We calculated the Poisson's ratio and longitudinal speed of sound of 13 crystals that contain mercury with PET-MAD-S 1.6, using UPET 0.3.1, and list them in the following table. Whether each of these crystals can actually be made is not settled by such calculations, and some are known only in theory.

```
crystal         structure  Poisson's ratio  longitudinal speed of sound (km/s)
CdHg4Se4S            Imm2           0.3753                                 3.0
Zn3HgTeSe3             Cm           0.3199                                 3.6
Hg5Se2S3              R3m           0.3836                                 3.0
Be3CdHgSe5           Imm2           0.2824                                 4.3
ZnCdHgTe3            P3m1           0.3250                                 3.1
ZnHg2Te3               Cc           0.3304                                 3.0
Zn3Hg3Se2S4          P3m1           0.3480                                 3.7
LaCdHg2           Heusler           0.3708                                 2.8
Zn2Hg3Te4Se          Imm2           0.3272                                 3.1
Cd2Hg5Se7             R3m           0.3717                                 3.0
Zn4HgS5               R3m           0.3236                                 4.6
YHg             CsCl type           0.3088                                 3.2
Cd3HgPb2Te4Se2         Cm           0.3295                                 2.7
```

The highest Poisson's ratio in the table belongs to Hg5Se2S3 (0.3836), the lowest Poisson's ratio to Be3CdHgSe5 (0.2824). Across the table, a higher Poisson's ratio generally occurs with a lower longitudinal speed of sound. Compared with Cd3HgPb2Te4Se2, CdHg4Se4S has a higher Poisson's ratio (0.3753 versus 0.3295) and yet a higher longitudinal speed of sound (3.0 km/s versus 2.7 km/s). The 4 crystals that contain sulfur have a mean Poisson's ratio of 0.3576, the others one of 0.3295. Zn2Hg3Te4Se and Zn4HgS5 nearly match in Poisson's ratio (0.3272, 0.3236) but not in longitudinal speed of sound (3.1 km/s, 4.6 km/s).